Listed below are 9 crystals that contain sulfur together with their band gaps. These values were obtained from HSEsol calculations in the unnamed code. The calculations were performed on structures that had been relaxed beforehand with rVV10. The mean atomic mass is included for reference. It is determined by the formula, not by the calculations.

```
crystal     structure  band gap (eV)  mean atomic mass (u)
HfPtSe2S2        P2/m          1.008                    99
TiPtSe2S2        P2/m          0.791                    78
WMo3Se6S2        P3m1          0.916                    84
HfVPd3S10          Cm          0.000                    58
Pt3Se2S4        P-3m1          0.416                    97
TiSnSe2S2        P3m1          0.773                    65
VPtSe2S2         C2/m          0.000                    78
NbVS4           P-6m2          0.000                    45
PtSn2Se3S3         Cm          1.048                    85
```

For the 3 crystals in the table that contain vanadium, the mean band gap amounts to 0.000 eV. The remaining crystals average 0.825 eV. In general, crystals with a larger band gap also have a higher mean atomic mass, although the relation is not strict. The tendency is not followed by TiPtSe2S2 and Pt3Se2S4. Here TiPtSe2S2 has the larger band gap, 0.791 eV compared with 0.416 eV, while its mean atomic mass of 78 u is lower than the value of 97 u for Pt3Se2S4.